# Films that contain aluminium: ionisation energy, mean nearest-neighbour distance, electron affinity and surface energy

The following data cover 8 films that contain aluminium. Their ionisation energy, mean nearest-neighbour distance, electron affinity and surface energy were calculated with PBE, using the unnamed plane-wave code.

```
crystal            crystal structure    film  ionisation energy (eV)  mean nearest-neighbour distance (Å)  electron affinity (eV)  surface energy (J/m²)
Al4BiSbAs2(11-20)                R3m   6.4 Å                     4.9                               2.5364                    4.85                    0.5
AlGaInBSb4(010)                   Cm   6.4 Å                     4.8                               2.5011                    4.76                    0.3
AlGaIn2N4(11-20)                P3m1   5.1 Å                     5.2                               1.9369                    4.57                    1.4
AlGa2P3(010)                    Imm2  17.5 Å                     5.5                               2.3678                    4.35                    0.7
AlGaBAs3(11-20)                 P3m1   7.7 Å                     5.1                               2.2596                    4.28                    0.5
AlIn2SbP2(100)                  Imm2  10.5 Å                     4.9                               2.5238                    4.11                    0.5
AlAs(10-10)                 wurtzite  13.9 Å                     5.3                               2.4492                    3.83                    0.6
AlGa4P5(100)                    Imm2   3.9 Å                     5.7                               2.3035                    3.68                    0.6
```

The highest ionisation energy in the table belongs to AlGa4P5(100), at 5.7 eV, and the lowest to AlGaInBSb4(010), at 4.8 eV. There is a general tendency for a higher ionisation energy to be accompanied by a higher surface energy. One departure from the tendency involves AlGa4P5(100) and AlGaIn2N4(11-20). Although AlGa4P5(100) has the higher ionisation energy of the two, at 5.7 eV against 5.2 eV, its surface energy of 0.6 J/m² is lower than the 1.4 J/m² of AlGaIn2N4(11-20). Averaged over the 3 crystals that contain antimony, the ionisation energy is 4.9 eV. For the others the mean is 5.4 eV.